# Crystals of space group R3 that contain oxygen: static permittivity, electronic permittivity and lattice parameter a

Calculated values, PBEsol in the unnamed code: static permittivity, electronic permittivity and lattice parameter a for 11 crystals of space group R3 that contain oxygen, one row per crystal.

```
crystal,static relative permittivity,electronic relative permittivity,a (Å)
YIn3O6,13.9,4.758,5.567
NaTi2BiO6,74.4,6.667,5.446
SrCaTi2O6,18.2,4.731,5.310
Sc2GaInO6,17.6,4.769,5.293
TiZn2PbO6,31.4,6.739,5.259
TiZn2SnO6,20.8,5.440,5.191
Zn2GeSnO6,15.7,4.680,5.153
Mg2GeSnO6,11.0,3.829,5.134
TiZn2GeO6,31.1,5.660,5.047
Cd2SiGeO6,13.1,4.454,5.010
Zn4Si3GeO12,21.2,4.226,4.894
```

Of all rows, TiZn2PbO6 shows the highest electronic permittivity, at 6.739. The lowest electronic permittivity belongs to Mg2GeSnO6, at 3.829. The static permittivity and the electronic permittivity tend to rise together in this table, although a few rows break the pattern. Zn4Si3GeO12 and YIn3O6 do not fit the trend: static permittivity 21.2 against 13.9, yet electronic permittivity 4.226 against 4.758, so the electronic permittivity of Zn4Si3GeO12 is lower. I split the table: the 5 crystals that contain titanium average 5.847 in electronic permittivity, the remaining ones 4.453. Replacing one element by the next in its group, TiZn2GeO6 5.660, TiZn2SnO6 5.440, TiZn2PbO6 6.739, changes the electronic permittivity without a consistent direction.